Below are the linear thermal expansion coefficient at 300 K and formation energy of 6 crystals of space group P2_13. Each value was computed with PBEsol in Quantum ESPRESSO.

| crystal | linear thermal expansion at 300 K (×10⁻⁶/K) | formation energy (eV/atom) |
|---|---|---|
| RuSi | 5.60 | −0.704 |
| AlPd | 10.40 | −0.933 |
| GaPd | 12.85 | −0.707 |
| HfSO | 5.11 | −2.676 |
| AlPt | 9.20 | −1.045 |
| ZrSO | 5.36 | −2.620 |

The formation energy ranges from −2.676 eV/atom for HfSO to −0.704 eV/atom for RuSi. There is a general tendency for the formation energy to be higher where the linear thermal expansion coefficient at 300 K is larger. Compare AlPd (linear thermal expansion coefficient at 300 K 10.40 ×10⁻⁶/K, formation energy −0.933 eV/atom) with RuSi (linear thermal expansion coefficient at 300 K 5.60 ×10⁻⁶/K, formation energy −0.704 eV/atom). The linear thermal expansion coefficient at 300 K is larger for AlPd, but the formation energy is lower, contrary to the tendency.